### A table of films with (001) faces: mean nearest-neighbour distance and surface energy

For each of 10 films with (001) faces, the table gives the mean nearest-neighbour distance and surface energy, computed with MACE-MPA-0 using the MACE code.

```
crystal,crystal structure,film,mean nearest-neighbour distance (Å),surface energy (J/m²)
W2MoSi6(001),C2/m,4.5 Å,2.512,2.34
HfTiO4(001),P2_1,5.0 Å,1.958,2.13
NiSi(001),Pnma,5.5 Å,2.278,1.81
Hf5CN4(001),I4/m,4.6 Å,2.148,1.52
HfN(001),rock salt,8.9 Å,2.199,1.36
LuTaO4(001),P2/c,5.2 Å,1.934,1.17
RuSbS(001),P2_1/c,8.6 Å,2.389,0.96
TiFe2O5(001),Cmcm,15.2 Å,1.918,0.95
ZrSiO4(001),I4_1/a,5.3 Å,1.747,0.82
Hg(001),bcc,3.8 Å,3.698,0.10
```

No crystal in the table has a mean nearest-neighbour distance above that of Hg(001), which comes to 3.698 Å, and none falls below that of ZrSiO4(001), at 1.747 Å. Knowing the surface energy of a crystal in this table tells one little about its mean nearest-neighbour distance.